Effective hole mass, formation energy and mean nearest-neighbour distance across crystals that contain zinc

This entry records effective hole mass, formation energy and mean nearest-neighbour distance for 12 crystals that contain zinc. None of the values are measured: each comes from an LDA calculation in VASP.

\begin{tabular}{lrrrr}
\hline
crystal & structure & hole mass (mₑ) & formation energy (eV/atom) & mean nearest-neighbour distance (Å) \\
\hline
MgZn3C4N8 & R-3m & 0.72 & -0.355 & 1.455 \\
Zn5Te4S & R3m & 0.19 & -0.445 & 2.507 \\
Zn2TeSe & P3m1 & 0.20 & -0.493 & 2.465 \\
MgZn2Te3 & Imm2 & 0.24 & -0.528 & 2.627 \\
HfZnCu2Se4 & I-4 & 0.61 & -0.574 & 2.396 \\
Zn4CdSe5 & I-4m2 & 0.20 & -0.629 & 2.438 \\
ZnAlBiS4 & I-4 & 0.83 & -0.693 & 2.330 \\
Zn5HgS6 & P3m1 & 0.48 & -0.766 & 2.309 \\
Zn2AlAgS4 & I-42m & 0.51 & -0.861 & 2.290 \\
Mg3Zn4CdS8 & Pm & 0.54 & -1.082 & 2.335 \\
Mg3Zn5O8 & Pm & 0.73 & -2.200 & 1.949 \\
Mg4ZnCdO6 & P2/m & 1.03 & -2.528 & 2.092 \\
\hline
\end{tabular}

On the whole, crystals with a larger mean nearest-neighbour distance have a smaller effective hole mass. The tendency is not without exceptions. Compare HfZnCu2Se4 and Zn5HgS6. Although HfZnCu2Se4 has the larger mean nearest-neighbour distance (2.396 Å, with 2.309 Å for Zn5HgS6), its effective hole mass is larger, at 0.61 mₑ against 0.48 mₑ. Nearly matching mean nearest-neighbour distance values, 2.330 Å for ZnAlBiS4 and 2.309 Å for Zn5HgS6, sit alongside a clear difference in effective hole mass, 0.83 mₑ against 0.48 mₑ.